The table below lists the formation energy and Fermi velocity of 8 crystals of space group Imm2 that contain copper, as calculated with PBEsol in GPAW.

| crystal | formation energy (eV/atom) | mean Fermi velocity (×10⁵ m/s) |
|---|---|---|
| AlCuPt | -0.60 | 9.22 |
| AlNiCu | -0.35 | 6.25 |
| AlCuAg | -0.13 | 10.91 |
| InCuAg | 0.02 | 11.73 |
| CoNiCu | 0.09 | 2.38 |
| CoNiCu2 | 0.11 | 2.48 |
| CoCu3 | 0.14 | 3.01 |
| CoCuAg | 0.36 | 2.26 |

The highest formation energy in the table belongs to CoCuAg (0.36 eV/atom). The lowest belongs to AlCuPt (-0.60 eV/atom). In general, crystals with a higher Fermi velocity have a lower formation energy, although the relation is not strict. This does not hold for InCuAg and AlCuPt. The Fermi velocity is 11.73 ×10⁵ m/s for InCuAg and 9.22 ×10⁵ m/s for AlCuPt, whereas the formation energy is 0.02 eV/atom for InCuAg and -0.60 eV/atom for AlCuPt, so that the formation energy of InCuAg is higher.